## Table of crystals of four elements with elastic constant C44, elastic constant C13, volume per atom and elastic constant C33

Here are 11 crystals of four elements with their elastic constant C44, elastic constant C13, volume per atom and elastic constant C33. These values come from PET-OMat-S calculations run in UPET.

```
crystal     structure  C44 (GPa)  C13 (GPa)  volume per atom (Å³)  C33 (GPa)
NaSmNi4Si2      P-6m2       16.3       29.1                16.943       84.1
CaMnCoP2        I-4m2       77.3       36.9                14.766       65.2
LaScGaN3         P3m1       17.8       82.7                13.060      295.5
TiTa2Co8W        P3m1       72.5      126.5                12.360      353.8
NiPdRuSi6        P3m1       32.8      132.5                14.906      158.1
Hf2Nb2VN5      I4/mmm       86.3      135.4                10.958      535.6
CoNiPtSi3         R3m       47.0      137.5                13.891      145.2
ZrHfTi2Cr8       P3m1       43.7      139.4                14.186      271.2
TiNiCuW          P4mm       80.5      164.8                13.713      246.4
Hf2NbMoC4         R3m      199.6      165.6                11.664      475.8
TiNiRuW          P4mm       87.2      166.6                14.313      255.0
```

- On the whole, elastic constant C33 and volume per atom move in opposite directions here. Where the elastic constant C33 is higher, the volume per atom is usually smaller.
- For ZrHfTi2Cr8 and TiNiCuW, the elastic constant C33 is 271.2 GPa and 246.4 GPa, and the volume per atom is 14.186 Å³ and 13.713 Å³. Here the crystal with the higher elastic constant C33 has the larger volume per atom, against the tendency.
- The mean volume per atom is 15.247 Å³ for the 3 crystals that contain silicon and 13.127 Å³ for all the others.
- In this set, NaSmNi4Si2 has the largest volume per atom, 16.943 Å³, and Hf2Nb2VN5 the smallest, 10.958 Å³.